**Crystals that contain cadmium, with calculated elastic constant C12, minimum optical phonon frequency and volume per atom**

Values of elastic constant C12, minimum optical phonon frequency and volume per atom for 7 crystals that contain cadmium. They were calculated in VASP with PBEsol.

<table>
<tr><th>crystal</th><th>structure</th><th>C12 (GPa)</th><th>min. optical phonon at Γ (cm⁻¹)</th><th>volume per atom (Å³)</th></tr>
<tr><td>CdHg2Te2S</td><td>P3m1</td><td>35</td><td>17.97</td><td>31.301</td></tr>
<tr><td>InCd2AuSe4</td><td>I-42m</td><td>51</td><td>11.67</td><td>27.693</td></tr>
<tr><td>ZnCdO2</td><td>I4_1/amd</td><td>113</td><td>-85.44</td><td>11.483</td></tr>
<tr><td>CdPbTeSe</td><td>R3m</td><td>40</td><td>60.99</td><td>27.606</td></tr>
<tr><td>CdNi3C</td><td>Pm-3m</td><td>139</td><td>126.84</td><td>11.071</td></tr>
<tr><td>RbCdBr3</td><td>cubic perovskite</td><td>17</td><td>23.59</td><td>32.534</td></tr>
<tr><td>CsCdBr3</td><td>cubic perovskite</td><td>17</td><td>31.16</td><td>33.053</td></tr>
</table>

The volume per atom mostly runs against the elastic constant C12. A higher elastic constant C12 tends to mean a smaller volume per atom. An example that breaks the trend is InCd2AuSe4, whose elastic constant C12 of 51 GPa is higher than the 40 GPa of CdPbTeSe, but whose volume per atom of 27.693 Å³ is larger than the 27.606 Å³ of CdPbTeSe. Imaginary phonon frequencies are listed here as negative numbers. Any such entry shows that the structure is unstable in this form. The calculations say nothing about whether all these crystals can be made. Several are hypothetical.